The 13 crystals that contain boron in the table are listed with their volume per atom, net spin moment per atom and band gap on the k-point mesh. These were obtained from calculations with PBE+U in VASP. A gap below 0.1 eV counts as zero.

| crystal | structure | volume per atom (Å³) | net moment per atom (μB) | gap on the k-point mesh (eV) |
|---|---|---|---|---|
| CaCoBO4 | Ccc2 | 13.78 | 0.0 | 1.45 |
| BaFeBO4 | Cccm | 17.10 | 0.0 | 3.23 |
| Co3BSbO7 | Cm | 12.13 | 0.0 | 1.39 |
| K2V2B2O7 | P-31c | 15.72 | 0.0 | 2.58 |
| Fe5B3O9F | Cm | 10.66 | 0.2 | 2.59 |
| VPbBO4 | Cmce | 12.25 | 0.3 | 1.37 |
| CaVBO4 | Ccc2 | 14.33 | 0.3 | 1.48 |
| CrBO3 | R-3c | 9.09 | 0.6 | 2.52 |
| EuPt6B4 | P-3m1 | 15.92 | 0.6 | 0.00 |
| EuRh4B4 | P4_2/nmc | 12.04 | 0.8 | 0.00 |
| Gd2Fe17B2 | C2/m | 12.90 | 1.1 | 0.00 |
| GdAu4B | P6/mmm | 18.52 | 1.3 | 0.00 |
| GdRu2B2 | Fddd | 14.60 | 1.4 | 0.00 |

- Of the crystals in the table, 3 contain gadolinium. Their mean net spin moment per atom is 1.3 μB, against 0.3 μB for the remaining ones.
- Crystals with a larger net spin moment per atom mostly have a smaller band gap on the k-point mesh.
- CrBO3 and Co3BSbO7 run against this tendency. CrBO3 has the larger net spin moment per atom, 0.6 μB against 0.0 μB, but its band gap on the k-point mesh, 2.52 eV, is larger than the 1.39 eV of Co3BSbO7.
- Fe5B3O9F and CaCoBO4 deviate too: the larger net spin moment per atom belongs to Fe5B3O9F (0.2 μB, against 0.0 μB for CaCoBO4), but so does the larger band gap on the k-point mesh (2.59 eV, against 1.45 eV).